**Band gap, ionisation energy and electron affinity, films with (11-20) faces**

For 10 films with (11-20) faces, band gap, ionisation energy and electron affinity as calculated with PBEsol using GPAW. Before these calculations, all structures were relaxed with PBE.

```
crystal            crystal structure             film  band gap (eV)  ionisation energy (eV)  electron affinity (eV)
MgCdSe2(11-20)                  P3m1            8.6 Å           1.98                    6.11                     4.1
GaAlP2(11-20)                   P3m1            3.9 Å           2.08                    5.78                     3.7
GaAlN2(11-20)                   P3m1            7.9 Å           2.07                    5.76                     3.7
CdTe(11-20)                 wurtzite            7.0 Å           1.72                    5.54                     3.8
BP(11-20)                   wurtzite           11.2 Å           0.86                    5.46                     4.6
Zn2CdTe3(11-20)                 P3m1            6.7 Å           1.67                    5.32                     3.7
SiC(11-20)                  wurtzite  7.7 Å, H-capped           2.92                    5.13                     2.2
SiGeSn2(11-20)                   R3m  4.3 Å, H-capped           1.65                    5.00                     3.4
Hg(11-20)                     P6/mmm            5.6 Å           0.57                    4.33                     3.8
SrCaCu2Sb2(11-20)              P-3m1            9.0 Å           0.39                    3.41                     3.0
```

Of all entries, MgCdSe2(11-20) has the highest ionisation energy and SrCaCu2Sb2(11-20) the lowest ionisation energy, with 6.11 eV and 3.41 eV. On the whole, the larger the band gap, the higher the ionisation energy. Against the trend, SiC(11-20) has a larger band gap than MgCdSe2(11-20), 2.92 eV against 1.98 eV, while its ionisation energy of 5.13 eV is lower than the 6.11 eV of MgCdSe2(11-20).